Calculated values (r2SCAN, VASP 6.6.1) of the minimum direct gap, effective hole mass and effective electron mass for 11 crystals that contain bismuth follow. Before these calculations, each structure was relaxed with PBE. No calculation lies behind the mean atomic mass. The formula fixes it.

| crystal | structure | mean atomic mass (u) | minimum direct gap (eV) | hole mass (mₑ) | electron mass (mₑ) |
|---|---|---|---|---|---|
| TaSi2BiO8 | I-4m2 | 47.84 | 2.01 | 0.59 | 1.407 |
| KZr2BiO6 | Amm2 | 52.65 | 4.33 | 1.83 | 1.079 |
| Cs2BiSbO4 | C2 | 82.57 | 2.61 | 3.37 | 0.907 |
| BiSbS3 | C2 | 85.38 | 1.84 | 1.03 | 0.602 |
| Li3BiO4 | Pmn2_1 | 36.72 | 1.76 | 1.19 | 0.581 |
| Li2Pt4BiAsO8 | P4mm | 75.38 | 1.22 | 0.59 | 0.428 |
| LiBiO2 | P6_3/mmc | 61.98 | 2.56 | 1.61 | 0.416 |
| LuTa2BiSe8 | Cm | 114.80 | 0.95 | 0.97 | 0.414 |
| BiSbTe3 | C2 | 142.71 | 0.74 | 0.44 | 0.326 |
| YBiTeO2 | I4mm | 91.50 | 1.76 | 0.40 | 0.211 |
| Bi4TeSeO4 | C2/m | 110.65 | 0.38 | 0.39 | 0.159 |

Minimum direct gap and effective electron mass tend to rise together in this table. An exception: Cs2BiSbO4, with minimum direct gap 2.61 eV, has an effective electron mass of 0.907 mₑ, while TaSi2BiO8, with minimum direct gap 2.01 eV, has 1.407 mₑ. So Cs2BiSbO4 has the larger minimum direct gap, but its effective electron mass is smaller. The trend fails for LiBiO2 and BiSbS3 as well: although LiBiO2 has the larger minimum direct gap of the two (2.56 eV, compared with 1.84 eV for BiSbS3), its effective electron mass of 0.416 mₑ is smaller than the 0.602 mₑ of BiSbS3.